Below are 9 crystals of two elements with their volume per atom and formation energy. The values come from calculations with MACE-MPA-0, run in MACE 0.3.16. The mean atomic mass comes from the formula, not from the calculations.

\begin{tabular}{lrrr}
\hline
crystal & mean atomic mass (u) & volume per atom (Å³) & formation energy (eV/atom) \\
\hline
LiCl (wurtzite) & 21.20 & 21.54 & -1.9299 \\
ScS (rock salt) & 38.51 & 17.61 & -1.8784 \\
GeO2 (P1) & 34.88 & 20.21 & -1.7639 \\
ZrS2 (Pca2\_1) & 51.78 & 20.17 & -1.3992 \\
Ga3Pt2 (P-3m1) & 119.87 & 16.73 & -0.6162 \\
TaPt (CsCl type) & 188.01 & 17.08 & -0.3230 \\
CoNi3 (P6\_3/mmc) & 58.75 & 10.93 & 0.0112 \\
FeNi (R-3m) & 57.27 & 11.43 & 0.0158 \\
CoCu (P2/m) & 61.24 & 11.45 & 0.1476 \\
\hline
\end{tabular}

The formation energy and the volume per atom tend to move in opposite directions. A higher formation energy mostly goes with a smaller volume per atom. Compare CoCu and CoNi3. CoCu has a higher formation energy, 0.1476 eV/atom against 0.0112 eV/atom. Yet its volume per atom is larger, 11.45 Å³ against 10.93 Å³. The largest value of the volume per atom is 21.54 Å³, for LiCl. The smallest is 10.93 Å³, for CoNi3.